The table below lists the formation energy, density of states near the Fermi level, density and mean nearest-neighbour distance of 10 crystals of space group I422, calculated with PBEsol in VASP.

```
crystal    formation energy (eV/atom)  DOS within 0.2 eV of the Fermi level (states/eV per atom)  density (g/cm³)  mean nearest-neighbour distance (Å)
NaAgB2Te4                        0.11                                                        0.1            6.146                                2.467
Al4CuRh                         −0.44                                                        0.4            5.102                                2.539
ScNbGe4                         −0.23                                                        0.4            6.407                                2.728
Na4MgCu                          0.18                                                        0.4            1.802                                3.054
Na4MgCd                          0.03                                                        0.5            2.058                                3.182
AuRhPb4                         −0.05                                                        0.5           13.376                                2.954
MnFeSn4                         −0.06                                                        0.6            8.803                                2.719
ScNbPb4                          0.00                                                        0.7           10.623                                2.993
Cr4BC                           −0.23                                                        0.8            7.197                                2.138
CuPt4Ir                          0.29                                                        1.2           19.136                                2.547
```

In most cases, the crystal with the higher density also has the higher density of states near the Fermi level. An example that does not fit is AuRhPb4, whose density (13.376 g/cm³) is higher than that of Cr4BC (7.197 g/cm³), although its density of states near the Fermi level (0.5 states/eV per atom) is lower than that of Cr4BC (0.8 states/eV per atom). The 3 crystals that contain sodium have a mean density of 3.335 g/cm³, the others one of 10.092 g/cm³.